Listed below are 17 point defects in crystals that contain zinc together with their maximum gap near the Fermi level and change in volume per atom. These quantities were computed with PBEsol, and the calculations were run in VASP.

```
crystal    crystal structure                      defect  max. gap near the Fermi level (eV)  change in volume (%)
ScZnInO4                 R3m  Cl-doped, cell of 28 atoms                                 1.7                 4.782
ZnSnO3                  C2/m                     8.33% N                                 0.3                 0.938
Mg4Zn3O7                 R3m                    8.33% Ag                                 1.3                 1.765
Zn8Se3S5                P3m1                    12.5% Cu                                 0.7                -1.617
ZnHgS2                  P3m1                      25% Ga                                 0.5                -1.239
MgZn3O4                 P3m1  Li-doped, cell of 32 atoms                                 1.3                -1.020
ZnN2O6                  Pa-3  Mg-doped, cell of 36 atoms                                 3.3                 0.564
ZnCdSnO4                Imma  Ga-doped, cell of 28 atoms                                 0.7                -2.220
Mg2ZnO3                P-3m1  Li-doped, cell of 24 atoms                                 3.6                -1.398
MgZnTe2                P-4m2  Cd-doped, cell of 32 atoms                                 1.5                 1.264
MgZnSi2O6                 R3  Ga-doped, cell of 40 atoms                                 3.5                 1.687
ZnCdTeSe                 R3m  Cu-doped, cell of 28 atoms                                 0.6                -2.619
Zn2SeS                  P3m1  Cl-doped, cell of 32 atoms                                 1.4                 1.108
Mg5ZnO6                 C2/m                      20% Au                                 0.5                 8.800
Zn5CdTe6                  Cm                      10% Li                                 1.1                -0.379
Zn3BeS4                 P3m1   P-doped, cell of 32 atoms                                 2.4                 0.042
ZnGaInTe4                I-4  Li-doped, cell of 35 atoms                                 1.0                -0.485
```

The maximum gap near the Fermi level does not follow the change in volume per atom in any recognizable way across the crystals listed. The largest maximum gap near the Fermi level in the table belongs to Li-doped Mg2ZnO3, with 3.6 eV. The smallest maximum gap near the Fermi level is that of ZnSnO3 with 8.33% N, with 0.3 eV.